The density, formation energy and mean nearest-neighbour distance of crystals that contain lithium

For 12 crystals that contain lithium, the density, formation energy and mean nearest-neighbour distance were calculated with PBEsol, using VASP 6.6.1. The table collects the results. No calculation enters the mean atomic mass, which is fixed by the formula of each crystal.

| crystal | density (g/cm³) | formation energy (eV/atom) | mean nearest-neighbour distance (Å) | mean atomic mass (u) |
|---|---|---|---|---|
| LiInB2C2 (Imm2) | 3.98 | 0.04 | 1.8544 | 28 |
| LiMg2Au (Heusler) | 6.08 | -0.48 | 2.8186 | 63 |
| LiAuIr (Imma) | 12.76 | 0.00 | 2.6770 | 132 |
| LiSe (P6_3/mmc) | 3.80 | -0.89 | 2.5792 | 43 |
| Li3TaSe3S (R3m) | 3.35 | -1.02 | 2.3930 | 59 |
| LiCdAuSn (F-43m) | 9.63 | -0.29 | 2.8994 | 109 |
| Li2NbO2 (P-3m1) | 5.22 | -1.82 | 1.9082 | 28 |
| KLiVF6 (F-43m) | 2.94 | -2.93 | 1.9757 | 23 |
| LiCu3O2 (R-3m) | 5.11 | -0.76 | 1.8197 | 38 |
| NaLiPd6 (C2/m) | 9.47 | -0.06 | 2.6915 | 84 |
| LiAuGe (P6_3/mmc) | 9.42 | -0.40 | 2.6621 | 92 |
| Li2CdSiO4 (Pmm2) | 4.87 | -1.99 | 1.8851 | 27 |

The largest mean nearest-neighbour distance belongs to LiCdAuSn (2.8994 Å), the smallest mean nearest-neighbour distance to LiCu3O2 (1.8197 Å). There is a tendency for the mean atomic mass to be higher in crystals whose mean nearest-neighbour distance is larger. The tendency does not hold for KLiVF6 and LiCu3O2. The mean nearest-neighbour distance of KLiVF6 is larger (1.9757 Å against 1.8197 Å), but its mean atomic mass is lower (23 u against 38 u).

Whether every crystal here can actually be made is not answered by these calculations. Some are known only on paper.